For 16 crystals of three elements, the Drude plasma energy and density of states near the Fermi level were calculated at the PBEsol level in the unnamed code. The results are tabulated below.

| crystal | Drude plasma energy (eV) | DOS within 0.2 eV of the Fermi level (states/eV per atom) |
|---|---|---|
| Hf2CN (P4/mmm) | 6.5 | 0.219 |
| InCu4Pd (F-43m) | 5.1 | 0.329 |
| WGeC2 (P3m1) | 3.9 | 0.230 |
| W2Si3Ge (Amm2) | 2.7 | 0.114 |
| TaMoN (R3m) | 4.9 | 0.591 |
| Ti2NiW (P4/mmm) | 4.8 | 0.905 |
| MgAuSn (half-Heusler) | 6.6 | 0.343 |
| HfMoC (P3m1) | 2.5 | 0.676 |
| Al2Ni3Cu (P4/mmm) | 5.7 | 0.516 |
| PdW2B2 (Immm) | 3.6 | 0.313 |
| TiAl2W (P4/mmm) | 5.0 | 0.669 |
| MgNiSb (half-Heusler) | 5.9 | 0.474 |
| NiRhRu2 (P3m1) | 6.5 | 1.185 |
| Ca3GaO (Pm-3m) | 3.5 | 0.737 |
| Al3Ni2Ag (P4/mmm) | 7.0 | 0.318 |
| Y3CuN (Pm-3m) | 3.3 | 1.258 |

The highest density of states near the Fermi level in the table belonged to Y3CuN, at 1.258 states/eV per atom, and the lowest to W2Si3Ge, at 0.114 states/eV per atom. No clear relation between the density of states near the Fermi level and the Drude plasma energy was found in this table. The density of states near the Fermi level of HfMoC (0.676 states/eV per atom) was close to that of TiAl2W (0.669 states/eV per atom), while the Drude plasma energy differed markedly, at 2.5 eV and 5.0 eV.